**Crystals of space group P6_3/mmc: density of states near the Fermi level and mean nearest-neighbour distance**

The density of states near the Fermi level and mean nearest-neighbour distance of 8 crystals of space group P6_3/mmc were calculated with HSE06 in the unnamed code and are gathered in the table that follows. No calculation lies behind the mean atomic mass, which is determined by the composition given in the formula.

```
crystal  DOS within 0.2 eV of the Fermi level (states/eV per atom)  mean atomic mass (u)  mean nearest-neighbour distance (Å)
Cu3Ge                                                         0.22                  65.8                               2.5943
Ni3Si                                                         0.29                  51.0                               2.4238
Ni3Ge                                                         0.31                  62.2                               2.4837
Ni3Sn                                                         0.32                  73.7                               2.5485
V2AlN                                                         0.43                  35.7                               2.1546
Ni3Sb                                                         0.48                  74.5                               2.5769
Cu3Ir                                                         0.51                  95.7                               2.5995
Ru3Ge                                                         0.96                  94.0                               2.6105
```

Crystals with a higher mean atomic mass tend to have a larger mean nearest-neighbour distance as well, though the trend is not strict. Among the crystals that break the pattern are Ni3Sn and Cu3Ge, where a higher mean atomic mass for Ni3Sn (73.7 u against 65.8 u) goes with a smaller mean nearest-neighbour distance (2.5485 Å against 2.5943 Å). In the sequence Ni3Si 2.4238 Å, Ni3Ge 2.4837 Å, Ni3Sn 2.5485 Å, only one element changes, descending its group, and the mean nearest-neighbour distance goes up each time. At 2.6105 Å, the mean nearest-neighbour distance of Ru3Ge is the largest listed, whereas that of V2AlN, at 2.1546 Å, is the smallest.